The maximum atomic spin moment and density of states near the Fermi level of 6 crystals of space group P4/nmm that contain silicon were calculated with VASP at the r2SCAN level and are collected in the table. All structures were relaxed with PBEsol before these calculations. Unlike the other columns, the mean atomic mass comes straight from the formula rather than from the calculations.

```
crystal,max. spin moment of an atom (μB),mean atomic mass (u),DOS within 0.2 eV of the Fermi level (states/eV per atom)
LaMnSi,2.23,74,0.617
YMnSi,2.43,57,0.482
SrMnSi,2.54,57,0.518
CaMnSi,2.50,41,0.664
CeCoSi,0.68,76,1.011
LaCoSi,0.53,75,0.449
```

The maximum atomic spin moment generally runs against the mean atomic mass: where one is higher, the other is usually smaller. The tendency does not hold for SrMnSi against CaMnSi: the mean atomic mass is higher for SrMnSi (57 u against 41 u), whereas its maximum atomic spin moment is larger (2.54 μB against 2.50 μB). The mean atomic mass hardly separates LaMnSi (74 u) from LaCoSi (75 u), yet their maximum atomic spin moments are 2.23 μB and 0.53 μB.